# Results for crystals of four elements: elastic constant C11 and maximum zone-centre phonon frequency without LO shift

The table lists the elastic constant C11 and maximum zone-centre phonon frequency without LO shift of 10 crystals of four elements, calculated with PET-OMAD-S in UPET. The mean atomic mass follows directly from the formula of each crystal and is not a calculated result.

```
crystal              C11 (GPa)  max. phonon at Γ, no LO shift (cm⁻¹)  mean atomic mass (u)
K2HgSnTe4 (I-42m)         35.3                                183.55                113.49
CaSn2BiAs (P3m1)          50.3                                151.89                112.28
Cu2AgAuSn2 (I4mm)        126.7                                182.45                111.56
NaSc2HgTe4 (P4/mmm)      110.2                                220.45                102.99
In4SbAs2P (I-42m)         76.2                                306.78                 95.23
In2BSb2P (I-4m2)          95.0                                481.48                 85.82
Y6AlPbC2 (P4/mmm)        181.3                                504.50                 79.16
HfTiTaN3 (P-3m1)         441.1                                593.59                 74.89
Ga5AsP2N2 (R3m)          159.0                                587.42                 51.35
Y2Sc3GaN6 (R3)           219.8                                642.66                 38.87
```

Of the crystals listed, HfTiTaN3 has the highest elastic constant C11, at 441.1 GPa, and K2HgSnTe4 the lowest, at 35.3 GPa. A higher mean atomic mass mostly goes with a lower elastic constant C11. The tendency does not hold for Cu2AgAuSn2 compared with In4SbAs2P. With mean atomic mass values of 111.56 u and 95.23 u, their elastic constants C11 are 126.7 GPa and 76.2 GPa, so the elastic constant C11 of Cu2AgAuSn2 is higher. The 3 crystals that contain nitrogen have a mean elastic constant C11 of 273.3 GPa, the others one of 96.4 GPa.